### Calculated band gaps of crystals that contain antimony

We begin with a table of 17 crystals that contain antimony and their band gaps. The values come from calculations with rSCAN, carried out in VASP 6.6.1. Before these calculations, the structures had been relaxed with another method, PBE. The column with the mean atomic mass is not calculated. Its values follow from the formula of each crystal.

| crystal | mean atomic mass (u) | band gap (eV) |
|---|---|---|
| Y4SbClO4 (P2/m) | 58 | 0.218 |
| Na2Pb6BiSbO12 (R-3) | 82 | 1.353 |
| CaHfAu8Sb4 (C2/m) | 163 | 0.000 |
| AlGa2Sb3 (Imm2) | 89 | 0.588 |
| SrHfCu2Sb4 (P4mm) | 110 | 0.000 |
| GaSbN2 (P3m1) | 55 | 0.270 |
| CsRbSb4S8 (P1) | 69 | 1.602 |
| Zr2Co2BiSb (P-4m2) | 105 | 1.122 |
| Al5Sb4P (R3m) | 65 | 0.521 |
| GaIn2Sb3 (C222_1) | 111 | 0.000 |
| RbSb2S4 (P-1) | 65 | 1.546 |
| Al2Ga3Sb3N2 (R3m) | 66 | 0.000 |
| Al2Ga3Sb3As2 (R3m) | 78 | 0.368 |
| Ba2NbSbO6 (P4/mmm) | 59 | 0.000 |
| Pt6SbAs (P4/nmm) | 171 | 0.000 |
| AlGa2Sb2As (Imm2) | 81 | 0.369 |
| CsSb2S4 (P-1) | 72 | 1.646 |

Knowing the band gap of a crystal here tells us little about its mean atomic mass. The mean band gap is 1.598 eV for the 3 crystals that contain sulfur, and 0.344 eV for those that do not. It should be kept in mind that these calculations say nothing about whether every crystal here can be made. Some are known only as calculated structures.